# Table: electronic permittivity, static permittivity and maximum zone-centre phonon frequency without LO shift of crystals of two elements

The table lists 16 crystals of two elements together with their electronic permittivity, static permittivity and maximum zone-centre phonon frequency without LO shift. All values were calculated with r2SCAN in the unnamed code.

```
crystal	structure	electronic relative permittivity	static relative permittivity	max. phonon at Γ, no LO shift (cm⁻¹)
HfS2	P2_1/c	9.435	19.98	405
GaP	zinc blende	9.364	11.39	360
GaN	rock salt	7.306	52.19	252
CeO2	fluorite	6.936	28.49	436
TiO2	Pbca	6.361	61.52	860
ScN	zinc blende	6.062	12.47	500
ZnS	wurtzite	5.381	8.40	339
BaTe	rock salt	5.306	11.45	94
Li3N	P6/mmm	5.116	9.88	681
AlN	NiAs type	4.869	17.68	805
HfO2	P2_1/c	4.541	17.67	770
In2O3	C2/m	4.491	15.53	646
MgH2	Pbcn	3.708	9.89	1493
SiO2	Pbca	3.205	9.87	993
SrO2	Cmcm	2.664	6.44	888
SiO2	P2_1/c	2.357	4.50	1249
```

For the electronic permittivity, the two ends of the range are HfS2 and SiO2 (P2_1/c). HfS2 sits at the top with 9.435, and SiO2 (P2_1/c) sits at the bottom with 2.357. For most crystals here, the electronic permittivity and the maximum zone-centre phonon frequency without LO shift change in opposite directions. A higher electronic permittivity usually comes with a lower maximum zone-centre phonon frequency without LO shift. Not every pair fits. Compare HfS2 (electronic permittivity 9.435, maximum zone-centre phonon frequency without LO shift 405 cm⁻¹) with BaTe (electronic permittivity 5.306, maximum zone-centre phonon frequency without LO shift 94 cm⁻¹). The electronic permittivity is higher for HfS2, and yet the maximum zone-centre phonon frequency without LO shift is higher. The 7 crystals that contain oxygen have a mean electronic permittivity of 4.365. For the rest, the mean is 6.283.